For 14 crystals of space group I4/mmm that contain nitrogen we calculated the c-axis Drude plasma energy and lattice parameter c with PBEsol, using VASP, and the results are collected in the table below.

\begin{tabular}{lrr}
\hline
crystal & c-axis Drude plasma energy (eV) & c (Å) \\
\hline
Zr3C2N & 5.24 & 13.9132 \\
Zr3CN2 & 5.26 & 13.8269 \\
ZrHf2CN2 & 4.66 & 13.7197 \\
Hf3C2N & 5.59 & 13.7149 \\
Hf3CN2 & 5.29 & 13.6364 \\
Hf2TiCN2 & 3.72 & 13.5316 \\
Hf2CrCN2 & 3.21 & 13.4359 \\
HfNb2N3 & 4.22 & 13.3412 \\
ZrNb2CN2 & 4.79 & 13.3199 \\
Nb3CN2 & 7.43 & 13.2222 \\
ZrMo2CN2 & 3.82 & 13.0137 \\
TiNb2N3 & 7.66 & 12.9550 \\
Ti3CN2 & 5.14 & 12.7363 \\
Ti2MoN3 & 5.85 & 12.7062 \\
\hline
\end{tabular}

TiNb2N3 stands out with the highest c-axis Drude plasma energy, 7.66 eV, whereas the lowest value, 3.21 eV, is found for Hf2CrCN2. Across this set, knowing the lattice parameter c of a crystal says little about its c-axis Drude plasma energy.

The c-axis Drude plasma energy grows steadily along Ti3CN2 5.14 eV, Zr3CN2 5.26 eV, Hf3CN2 5.29 eV, as one element is replaced by the next heavier member of its group. For the 4 crystals that contain niobium, the mean c-axis Drude plasma energy comes to 6.03 eV, and for the rest it comes to 4.78 eV.